### Calculated density of states near the Fermi level and work function for films with (111) faces

I used GPAW 26.7.0 with LDA to calculate the density of states near the Fermi level and work function of the 14 films with (111) faces in this table. The geometries come from an earlier relaxation with PBEsol.

```
crystal         crystal structure                     film  DOS within 0.2 eV of the Fermi level (states/eV per atom)  work function (eV)
Ga4In2Au3(111)                  –  10 Å, In at the surface                                                       0.44               4.265
Ga4Au3Sb2(111)                  –  10 Å, Sb at the surface                                                       0.34               4.408
Ni2Pd3(111)                     –  11 Å, Ni at the surface                                                       2.02               5.204
Cr(111)                         –   7 Å, Cr at the surface                                                       0.96               4.458
TiZn3(111)             Cu3Au type                    8.9 Å                                                       0.82               4.361
W(111)                        bcc                    5.5 Å                                                       0.84               4.471
Rh(111)                         –  11 Å, Rh at the surface                                                       1.54               5.568
VCo2Si3(111)                    –   12 Å, V at the surface                                                       0.45               3.693
Co2Pd3(111)                     –  11 Å, Co at the surface                                                       1.27               5.107
NiSi2(111)               fluorite                   12.5 Å                                                       0.32               4.725
Ni(111)                       fcc                   18.0 Å                                                       1.75               5.475
TaCo2Si3(111)                   –  12 Å, Ta at the surface                                                       0.35               3.967
CeMgAl6(111)                    –  10 Å, Mg at the surface                                                       0.92               4.172
Rh3Ir2(111)                     –  11 Å, Ir at the surface                                                       1.32               5.920
```

- The work function ranges from 3.693 eV for VCo2Si3(111) to 5.920 eV for Rh3Ir2(111).
- Sorting by work function roughly sorts by density of states near the Fermi level too, since larger work functions tend to come with higher densities of states near the Fermi level.
- An exception is NiSi2(111): its work function is larger than that of CeMgAl6(111) (4.725 eV against 4.172 eV), yet its density of states near the Fermi level is lower (0.32 states/eV per atom against 0.92 states/eV per atom).
- I split the table: the 3 crystals that contain silicon average 4.128 eV in work function, the remaining ones 4.855 eV.